### Formation energy, Debye temperature, Poisson's ratio and Young's modulus across crystals of space group Imm2

The formation energy, Debye temperature, Poisson's ratio and Young's modulus in this table come from SevenNet-0+D3(BJ) calculations in SevenNet and cover 7 crystals of space group Imm2.

```
crystal    formation energy (eV/atom)  elastic Debye temperature (K)  Poisson's ratio  Young's modulus (GPa)
Ti2SiSnO8                     −2.6109                          687.1           0.3014                    262
Zr2SiSnO8                     −2.7148                          566.3           0.3232                    213
Hf2SiSnO8                     −2.8451                          509.9           0.3117                    239
AlInCu2O4                     −1.5903                          402.2           0.3662                    119
TaNbP2                        −1.0013                          398.1           0.3346                    212
Mg5SeS4                       −1.4447                          343.1           0.3369                     54
ZnCd2O3                       −1.1746                          255.9           0.4077                     61
```

- Of all entries, ZnCd2O3 has the highest Poisson's ratio, at 0.4077, and Ti2SiSnO8 has the lowest, at 0.3014.
- Crystals with a higher Young's modulus mostly have a lower Poisson's ratio, though not in every case.
- AlInCu2O4 does not fit the trend. Compared with Mg5SeS4, its Young's modulus is higher (119 GPa against 54 GPa), while its Poisson's ratio is higher (0.3662 against 0.3369).

These calculations say nothing about whether every crystal listed here can actually be made, and some are known only on paper.